## Calculated density and minimum direct gap for crystals of space group R-3

The table lists density and minimum direct gap for 12 crystals of space group R-3. All values were calculated with PBEsol in SIESTA.

\begin{tabular}{lrr}
\hline
crystal & density (g/cm³) & minimum direct gap (eV) \\
\hline
CsAsF6 & 3.9 & 4.80 \\
TiZnF6 & 3.8 & 4.46 \\
LiNbO3 & 4.4 & 3.85 \\
Li8TiO6 & 2.6 & 3.57 \\
TiZnO3 & 5.2 & 3.17 \\
CdTiO3 & 5.9 & 3.10 \\
ScInBi2O6 & 7.8 & 2.62 \\
ScGaBi2O6 & 8.2 & 2.46 \\
ScAlBi2O6 & 8.1 & 2.43 \\
Cd2SiGeO6 & 7.1 & 1.60 \\
Ba2ScBiO6 & 7.0 & 1.44 \\
NaBiO3 & 6.3 & 1.05 \\
\hline
\end{tabular}

Crystals with a higher density mostly have a smaller minimum direct gap. ScGaBi2O6 and NaBiO3 are an example of an exception. Although the density of ScGaBi2O6 is higher, at 8.2 g/cm³ against 6.3 g/cm³, its minimum direct gap is larger, at 2.46 eV against 1.05 eV.